**Results for films that contain oxygen: ionisation energy, electron affinity and band gap**

For 20 films that contain oxygen, I calculated the ionisation energy, electron affinity and band gap with AM05 in SIESTA, and the results are in the table below. The crystal structures were relaxed with PBEsol before these calculations.

```
crystal           crystal structure                    film  ionisation energy (eV)  electron affinity (eV)  band gap (eV)
MgSnO2(010)                  P2_1/m                   5.3 Å                    4.19                     2.7           1.45
NbCrO4(100)                   I-4m2                   7.7 Å                    4.78                     4.6           0.22
LuYO3(11-20)               P6_3/mmc                   3.6 Å                    4.94                     1.5           3.43
BaCaZr2O6(100)                 Imm2                  11.7 Å                    5.20                     1.4           3.79
Zr2N2O(001)                       –   8 Å, O at the surface                    5.22                     3.6           1.66
NbCuO3(11-20)                  R-3c                  10.3 Å                    5.47                     4.6           0.91
In2O3(0001)                    R-3c                   4.9 Å                    5.57                     4.2           1.35
TaNbO5(010)                      Cm                   7.7 Å                    6.20                     3.9           2.29
InAgGe2O6(11-20)                R-3                   7.8 Å                    6.28                     5.2           1.04
Al3GaO6(0001)                     –  9 Å, Ga at the surface                    6.35                     2.3           4.09
Al2O3(11-20)                    R3m                   4.5 Å                    6.40                     3.5           2.87
TiO2(101)                  P4_2/mnm                   9.9 Å                    6.53                     4.4           2.11
InHO2(100)                   Pmn2_1                   6.6 Å                    6.62                     4.9           1.74
VTlO3(010)                     Pbcm                  11.0 Å                    6.63                     3.9           2.72
TaNO(001)                    P2_1/c                   5.1 Å                    6.64                     4.7           1.91
Li2TaNbO6(11-20)                R-3                   5.2 Å                    6.76                     3.5           3.29
HfO2(001)                    P2_1/c                   5.2 Å                    6.95                     2.7           4.29
BeO(10-10)                 wurtzite                   9.3 Å                    7.45                     1.2           6.21
HfTiO4(100)                 P-42_1m                   4.7 Å                    7.57                     3.9           3.66
GeO2(110)                    rutile                   6.3 Å                    7.88                     6.1           1.79
```

There is a tendency for a larger electron affinity to come with a smaller band gap. TaNbO5(010) and MgSnO2(010) go the other way. The electron affinity is 3.9 eV for TaNbO5(010) and 2.7 eV for MgSnO2(010), so larger for TaNbO5(010), but the band gap of TaNbO5(010) is larger, 2.29 eV against 1.45 eV. The largest electron affinity belongs to GeO2(110) (6.1 eV), while BeO(10-10) has the smallest (1.2 eV).